Here I collect 11 crystals that contain aluminium together with their maximum zone-centre phonon frequency without LO shift and bulk modulus. All values come from my own MACE-MPA-0 calculations in MACE.

\begin{tabular}{lrr}
\hline
crystal & max. phonon at Γ, no LO shift (cm⁻¹) & bulk modulus (GPa) \\
\hline
AlIn3SbP3 (R3m) & 363.18 & 64 \\
LuSc2AlO6 (P-6m2) & 762.54 & 160 \\
Y5Al3O12 (P-1) & 692.43 & 168 \\
NaAlGe (half-Heusler) & 244.21 & 42 \\
SrTiAl2O6 (P4/mmm) & 875.32 & 184 \\
Al2CuRh2 (P3m1) & 330.06 & 143 \\
Al4CoCu (C2/m) & 385.57 & 125 \\
Al2Fe6C (P4/mmm) & 599.48 & 200 \\
AlGaIn2SbAs3 (R3m) & 342.44 & 51 \\
AlIn4N5 (R-3m) & 583.96 & 187 \\
Mn3Al2Co3N2 (Pmmm) & 576.14 & 185 \\
\hline
\end{tabular}

At one end of the range in maximum zone-centre phonon frequency without LO shift stands SrTiAl2O6 with 875.32 cm⁻¹, at the other NaAlGe with 244.21 cm⁻¹. On the whole, crystals with a higher bulk modulus also have a higher maximum zone-centre phonon frequency without LO shift, though the rule is not strict. Not every pair fits. For Al2Fe6C and SrTiAl2O6 the bulk modulus is 200 GPa and 184 GPa, the maximum zone-centre phonon frequency without LO shift 599.48 cm⁻¹ and 875.32 cm⁻¹, so Al2Fe6C has the lower maximum zone-centre phonon frequency without LO shift in spite of its higher bulk modulus. For SrTiAl2O6 and AlIn4N5 the bulk modulus is nearly the same, 184 GPa and 187 GPa, whereas the maximum zone-centre phonon frequency without LO shift is clearly different, 875.32 cm⁻¹ and 583.96 cm⁻¹. If I average the maximum zone-centre phonon frequency without LO shift over the 3 crystals that contain oxygen, I get 776.76 cm⁻¹. For the rest the mean is 428.13 cm⁻¹. Whether all of these crystals can actually be made is not something these calculations reveal, and some are known only on paper.